Using VASP 6.6.1 with HSE06, we calculated the maximum gap near the Fermi level and maximum atomic spin moment of 12 point defects in crystals that contain cadmium. The table summarises these values. The crystal structures used here had been relaxed beforehand with PBE.

| crystal | crystal structure | defect | max. gap near the Fermi level (eV) | max. spin moment of an atom (μB) |
|---|---|---|---|---|
| Cd2TeSe | P-4m2 | As-doped, cell of 32 atoms | 0.7 | 0.21 |
| CdS | wurtzite | As-doped, cell of 36 atoms | 1.0 | 0.28 |
| ZnCdTeSe | Pmm2 | As-doped, cell of 32 atoms | 1.0 | 0.06 |
| Mg2ZnCd3Te6 | C222 | 8.33% Sb | 1.2 | 0.26 |
| Cd2SeS | P3m1 | P-doped, cell of 36 atoms | 1.3 | 0.15 |
| CdI2 | – | Ga-doped, sheet, cell of 36 atoms | 1.3 | 0.33 |
| Zn2CdSe3 | P3m1 | Cd vacancy, cell of 23 atoms | 1.4 | 0.28 |
| MnCd2S3 | P3m1 | 5.56% In | 1.5 | 4.51 |
| Al2CdTe4 | I-4 | Au-doped, cell of 35 atoms | 1.6 | 0.14 |
| Mg2CdO3 | I-4m2 | 25% Cu | 2.3 | 0.76 |
| Cs6ZnCdBr10 | I-42m | Br vacancy (next to 8 Br and 6 Cs), cell of 35 atoms | 3.9 | 0.10 |
| CdBr2 | – | Cd vacancy, sheet, cell of 35 atoms | 4.1 | 0.20 |

- In this table, the maximum gap near the Fermi level and the maximum atomic spin moment show no clear relation to each other.
- For the 4 crystals that contain selenium, the mean maximum gap near the Fermi level comes to 1.1 eV. The remaining crystals average 2.1 eV.
- Among these crystals, the Cd vacancy in CdBr2 has the largest maximum gap near the Fermi level, at 4.1 eV, and As-doped Cd2TeSe the smallest maximum gap near the Fermi level, at 0.7 eV.